Here are density, mean nearest-neighbour distance and formation energy for 16 crystals that contain titanium. The calculations used PET-OMat-S and were carried out in UPET.

| crystal | density (g/cm³) | mean nearest-neighbour distance (Å) | formation energy (eV/atom) |
|---|---|---|---|
| TiVHg (I4mm) | 9.64 | 2.7820 | 0.15 |
| HfTiC (R3m) | 8.89 | 2.1766 | −0.66 |
| TiBeCdPb2 (P4/nmm) | 8.00 | 2.7089 | 0.35 |
| TiMo (C2/m) | 7.34 | 2.6016 | 0.08 |
| TiVMnCo (P4mm) | 7.07 | 2.5072 | −0.30 |
| Y2ZrHf2Ti3 (Fmm2) | 6.99 | 2.9901 | 0.16 |
| Ti2V3Ge3 (P6_3/mcm) | 6.44 | 2.5070 | −0.40 |
| Zr2HfTiSi4 (Pm) | 6.39 | 2.5707 | −0.85 |
| TiIrSi4 (R-3m) | 6.14 | 2.4982 | −0.38 |
| Ti2CrN3 (Immm) | 5.63 | 2.0799 | −1.32 |
| Ti2V2SiGe (P4mm) | 5.55 | 2.5675 | −0.62 |
| ZrTi2PdSi4 (Pm) | 5.36 | 2.5073 | −0.61 |
| Ti2NiCN2 (P3m1) | 5.29 | 1.9941 | −0.78 |
| Ti2BC (P2_1/m) | 4.64 | 2.0179 | −0.77 |
| Ti2CN (P-6m2) | 4.32 | 2.0555 | −1.20 |
| TiAlInP3 (P3m1) | 3.41 | 2.4291 | −0.39 |

The formation energies mostly follow the mean nearest-neighbour distances. A crystal with a larger mean nearest-neighbour distance usually has a higher formation energy. Zr2HfTiSi4 and TiAlInP3 run against this tendency. The mean nearest-neighbour distance of Zr2HfTiSi4 is larger, at 2.5707 Å against 2.4291 Å. Yet its formation energy is lower, at −0.85 eV/atom against −0.39 eV/atom. The formation energy ranges from −1.32 eV/atom for Ti2CrN3 to 0.35 eV/atom for TiBeCdPb2.